We ran rigid-ion Morse calculations in LAMMPS on 9 crystals of space group F-43m, and the table shows the resulting density and mean nearest-neighbour distance. Unlike the other columns, the mean atomic mass comes straight from the formula rather than from the calculations.

| crystal | mean atomic mass (u) | density (g/cm³) | mean nearest-neighbour distance (Å) |
|---|---|---|---|
| MnFe2O4 | 33 | 5.07 | 2.0107 |
| TiSiO4 | 23 | 1.93 | 1.6393 |
| TiNi4SiO8 | 31 | 5.17 | 1.8105 |
| BaCaZrTiO6 | 41 | 5.19 | 2.1507 |
| ZrSiO4 | 31 | 2.08 | 1.6780 |
| MgZnO2 | 30 | 4.25 | 1.9691 |
| MgCr4CoO8 | 30 | 4.72 | 1.9850 |
| SrCaZrSnO6 | 43 | 5.26 | 2.2010 |
| SrCaZrTiO6 | 36 | 4.67 | 2.1328 |

On the whole, the mean nearest-neighbour distance follows the mean atomic mass: where the mean atomic mass is higher, the mean nearest-neighbour distance tends to be larger too. TiNi4SiO8 and MgCr4CoO8 break the pattern: TiNi4SiO8 has the higher mean atomic mass of the two (31 u versus 30 u), and still its mean nearest-neighbour distance (1.8105 Å) is smaller than that of MgCr4CoO8 (1.9850 Å).

The same happens with ZrSiO4 and MgZnO2: although the mean atomic mass of ZrSiO4 is higher (31 u compared with 30 u), the mean nearest-neighbour distance of ZrSiO4 is smaller, at 1.6780 Å against 1.9691 Å for MgZnO2. SrCaZrSnO6 shows the largest mean nearest-neighbour distance in this set, 2.2010 Å, and TiSiO4 the smallest, 1.6393 Å.